None of the numbers in this table were measured. They are the distance to the site's neighbours and change in volume per atom of 10 point defects in crystals that contain arsenic, computed with PBEsol in VASP.

| crystal | crystal structure | defect | mean distance to neighbours (Å) | change in volume (%) |
|---|---|---|---|---|
| GaAs | wurtzite | 12.5% Fe | 2.344 | -1.567 |
| Cu4SbAs | P4mm | Si-doped, cell of 24 atoms | 2.559 | -0.929 |
| AlGaBiAs | I2_12_12_1 | 25% Si, +2% biaxial strain in the (001) plane | 2.575 | -0.658 |
| Mo2As3P | Cm | Si-doped, cell of 36 atoms | 2.545 | 0.127 |
| Y4As2S3 | P-6m2 | Sr-doped, cell of 27 atoms | 2.800 | 1.594 |
| CdAs2 | I4_122 | 6.25% Bi | 2.829 | 1.862 |
| RbZn4As3 | P4/mmm | Te-doped, cell of 32 atoms | 2.847 | 2.849 |
| In5AsP4 | R3m | 25% S | 2.610 | 3.032 |
| Al4B3As6N | Cm | In-doped, cell of 42 atoms | 2.579 | 3.569 |
| AlInSbAs | P3m1 | 25% Te | 2.874 | 4.021 |

As a rule of thumb, the change in volume per atom follows the distance to the site's neighbours here. A crystal whose distance to the site's neighbours is larger mostly has a change in volume per atom that is larger. One exception is CdAs2 with 6.25% Bi. Its distance to the site's neighbours of 2.829 Å is larger than the 2.579 Å of In-doped Al4B3As6N, but its change in volume per atom, at 1.862 %, is smaller than that of In-doped Al4B3As6N, at 3.569 %. Si-doped Cu4SbAs and In-doped Al4B3As6N are a near match in distance to the site's neighbours (2.559 Å and 2.579 Å) but not in change in volume per atom, which is -0.929 % for Si-doped Cu4SbAs and 3.569 % for In-doped Al4B3As6N.